A comparison of net spin moment per atom, formation energy and density across crystals of space group Cm

For 8 crystals of space group Cm, the net spin moment per atom, formation energy and density were calculated with PBE, using the unnamed code, and the results are collected in the following table. Of the quantities listed, only the mean atomic mass is independent of the calculations, since it is fixed by the formula.

| crystal | net moment per atom (μB) | formation energy (eV/atom) | mean atomic mass (u) | density (g/cm³) |
|---|---|---|---|---|
| HfFe5Ge2Sn2 | 0.838 | -0.026 | 84.04 | 8.6 |
| MnFe4Ni11 | 1.315 | -0.051 | 57.75 | 8.5 |
| Mn2PBr | 0.000 | -0.366 | 55.19 | 4.6 |
| Co5Ir3Si8 | 0.033 | -0.577 | 68.50 | 8.9 |
| FeSnBi2O6 | 0.403 | -1.173 | 68.85 | 7.6 |
| MgCuO2 | 0.240 | -1.459 | 29.96 | 4.1 |
| TiV3O8 | 0.250 | -2.522 | 27.39 | 3.9 |
| MnAlGaFeF10 | 0.643 | -2.638 | 28.39 | 3.6 |

Within this set, the highest density belongs to Co5Ir3Si8 (8.9 g/cm³), while the lowest density is found for MnAlGaFeF10 (3.6 g/cm³). A higher density is, for the most part, accompanied by a higher mean atomic mass.

MnFe4Ni11 departs from this trend. Its density is higher than that of FeSnBi2O6 (8.5 g/cm³ against 7.6 g/cm³), yet its mean atomic mass is lower (57.75 u against 68.85 u). Density is the mean atomic mass divided by the volume per atom. For FeSnBi2O6, the volume per atom is 15.04 Å³, against 11.27 Å³ for MnFe4Ni11, and this larger volume more than offsets its heavier atoms. That is why FeSnBi2O6 is the less dense crystal. With a density of 8.6 g/cm³, HfFe5Ge2Sn2 closely matches MnFe4Ni11 (8.5 g/cm³), but the mean atomic mass of HfFe5Ge2Sn2, 84.04 u, is clearly distinct from the 57.75 u of MnFe4Ni11.